For 8 crystals that contain lithium, the maximum zone-centre phonon frequency without LO shift, volume per atom and band gap were calculated with VASP at the PBE+D3(BJ) level and are given in the table.

| crystal | max. phonon at Γ, no LO shift (cm⁻¹) | volume per atom (Å³) | band gap (eV) |
|---|---|---|---|
| LiInSn (half-Heusler) | 222.86 | 24.980 | 0.00 |
| Li2AuSn (F-43m) | 353.48 | 16.470 | 0.00 |
| LiGaBr4 (Cmmm) | 337.81 | 25.103 | 1.12 |
| LiBiO2 (P4mm) | 476.48 | 13.780 | 1.51 |
| LiNbSe2O7 (Cmcm) | 908.94 | 13.427 | 2.47 |
| LiH2N (P4_2/ncm) | 3316.64 | 6.961 | 3.52 |
| LiH2N (I-4) | 3424.35 | 7.436 | 3.57 |
| LiHO (P4/nmm) | 3781.31 | 8.324 | 4.37 |

For most crystals in the table, a higher maximum zone-centre phonon frequency without LO shift corresponds to a larger band gap. The trend is broken by Li2AuSn and LiGaBr4. With 353.48 cm⁻¹, Li2AuSn has a higher maximum zone-centre phonon frequency without LO shift than LiGaBr4 with 337.81 cm⁻¹, but the band gap of Li2AuSn (0.00 eV) is smaller than that of LiGaBr4 (1.12 eV).

The maximum zone-centre phonon frequency without LO shift ranges from 222.86 cm⁻¹ for LiInSn to 3781.31 cm⁻¹ for LiHO. Separating the 3 crystals that contain hydrogen from the others gives mean maximum zone-centre phonon frequencies without LO shift of 3507.43 cm⁻¹ and 459.91 cm⁻¹, respectively.

Calculations with PBE+D3(BJ) usually underestimate band gaps compared with measured values.